For 12 crystals of two elements we calculated the volumes per atom with LDA, using the unnamed plane-wave code. The results are collected in the table below. Unlike the other columns, the mean atomic mass is obtained from the formula rather than from the calculations.

\begin{tabular}{lrrr}
\hline
crystal & structure & volume per atom (Å³) & mean atomic mass (u) \\
\hline
SiO2 & fluorite & 7.63 & 20 \\
CuO & Cc & 10.28 & 40 \\
TiBe2 & cubic Laves & 10.41 & 22 \\
CuO & P4/mmm & 11.19 & 40 \\
Mo2N & I4\_1/amd & 11.56 & 69 \\
AlCu & P-1 & 13.18 & 45 \\
ZrN2 & I4\_1/amd & 14.74 & 40 \\
ZnAl2 & CdI2 type & 15.12 & 40 \\
Mo3Se4 & R-3 & 20.15 & 86 \\
SnO2 & P6\_422 & 22.02 & 50 \\
Na2Au & I4/mcm & 23.10 & 81 \\
La5Mg & P-62m & 30.60 & 120 \\
\hline
\end{tabular}

Of the crystals considered, La5Mg has the largest volume per atom, at 30.60 Å³, whereas SiO2, at 7.63 Å³, has the smallest. The mean atomic mass and the volume per atom broadly increase together across the table. The comparison of Mo2N with ZnAl2 runs counter to this trend. Although Mo2N has the higher mean atomic mass of the two (69 u against 40 u), its volume per atom is smaller (11.56 Å³ against 15.12 Å³).